We calculated mean nearest-neighbour distance and band gap for 7 crystals of space group Cc with PBE, using the unnamed plane-wave code, and put the results in the table below. The mean atomic mass follows directly from the chemical formula, so no calculation was needed for it.

| crystal | mean nearest-neighbour distance (Å) | mean atomic mass (u) | band gap (eV) |
|---|---|---|---|
| Cs3La3Si2Br4 | 3.15 | 99.3 | 0.696 |
| Au2BiSbTe4 | 2.79 | 154.4 | 0.000 |
| Cs3La3Si2I4 | 3.25 | 114.9 | 0.640 |
| Cs3La3Si2Cl4 | 3.07 | 84.5 | 0.768 |
| Hf3MoN2 | 2.19 | 109.9 | 0.000 |
| Hf3Ge3N8 | 1.91 | 61.8 | 2.257 |
| ZrHf3N2 | 2.24 | 109.1 | 0.000 |

Crystals with a larger band gap mostly have a lower mean atomic mass. It doesn't hold for Cs3La3Si2I4 compared with ZrHf3N2. Its band gap is larger (0.640 eV against 0.000 eV), yet its mean atomic mass, at 114.9 u, is higher than that of ZrHf3N2, at 109.1 u.